## A comparison of volume per atom and density among crystals that contain mercury

The entries of the following table give the volume per atom and density of 9 crystals that contain mercury, as computed with SevenNet-l3i5 in SevenNet.

```
crystal             structure  volume per atom (Å³)  density (g/cm³)
ZnHgTeSe                 Pmm2                29.968              6.5
Cu2HgSnTe4               Fmm2                31.199              6.4
Hg3PbTe2Se2                Pm                36.262              7.0
Zn4HgTe2Se3               R3m                27.270              5.8
CsHgF3       cubic perovskite                20.325              6.4
Mg5Hg3SeS7               P3m1                25.047              4.3
Hg3TeSeS                 P3m1                31.571              7.4
Cs2CaHgF6               Fm-3m                19.949              5.2
AlInHgSe2S2                C2                26.656              5.0
```

Among all entries, the highest density is found for Hg3TeSeS and the lowest density for Mg5Hg3SeS7, with values of 7.4 g/cm³ and 4.3 g/cm³ respectively. On the whole, the density follows the volume per atom, with crystals of larger volume per atom mostly showing a higher density. A counterexample is provided by Mg5Hg3SeS7, whose volume per atom of 25.047 Å³ is larger than the 19.949 Å³ of Cs2CaHgF6, while its density of 4.3 g/cm³ is lower than that of Cs2CaHgF6, which is 5.2 g/cm³. The relation used throughout is simple: density is mean atomic mass over volume per atom. In units of u and Å³, this quotient times 1.6605 is the density in g/cm³.

It should be kept in mind that such calculations say nothing about whether each of these crystals can be made. Some are known only on paper.